**Formation energy, density and mean nearest-neighbour distance of crystals that contain lutetium**

The table holds calculated formation energy, density and mean nearest-neighbour distance. It covers 12 crystals that contain lutetium. The calculations used PBE in VASP.

| crystal | formation energy (eV/atom) | density (g/cm³) | mean nearest-neighbour distance (Å) |
|---|---|---|---|
| LuGa3 (Cu3Au type) | -0.48 | 8.49 | 2.9835 |
| LuCo3P2 (P6/mmm) | -0.79 | 8.90 | 2.3744 |
| LuAl2N3 (Immm) | -1.20 | 7.20 | 2.0719 |
| Cs2LuAuI6 (P4/mmm) | -1.23 | 4.95 | 3.1582 |
| Lu3ZrSe4 (Pm-3m) | -1.38 | 8.77 | 2.8040 |
| LuScN2 (P4/mmm) | -1.87 | 8.22 | 2.3194 |
| LuFeNiO4 (R3m) | -1.89 | 7.10 | 1.9656 |
| LuV2BiO8 (I-4) | -2.49 | 6.92 | 1.8467 |
| LuVO4 (P2_1) | -2.76 | 6.88 | 1.8779 |
| Lu2SiGeO7 (Cm) | -2.97 | 6.42 | 1.7833 |
| LuClO (P4/nmm) | -3.10 | 6.50 | 2.4719 |
| LuYAl2O6 (Pm) | -3.26 | 5.86 | 1.9376 |

- Of all entries, LuGa3 has the highest formation energy: -0.48 eV/atom. At the other end is LuYAl2O6, with -3.26 eV/atom.
- As a rule, the formation energy is higher where the density is higher. The rule is not strict.
- Not every pair fits. For LuV2BiO8 the density is 6.92 g/cm³ and the formation energy is -2.49 eV/atom. For Cs2LuAuI6 they are 4.95 g/cm³ and -1.23 eV/atom. The formation energy of LuV2BiO8 is lower, although its density is higher.
- For the 6 crystals that contain oxygen, the formation energy averages -2.75 eV/atom. The remaining crystals average -1.16 eV/atom.

Measured volumes are usually slightly smaller than those from PBE. Measured densities are correspondingly slightly higher.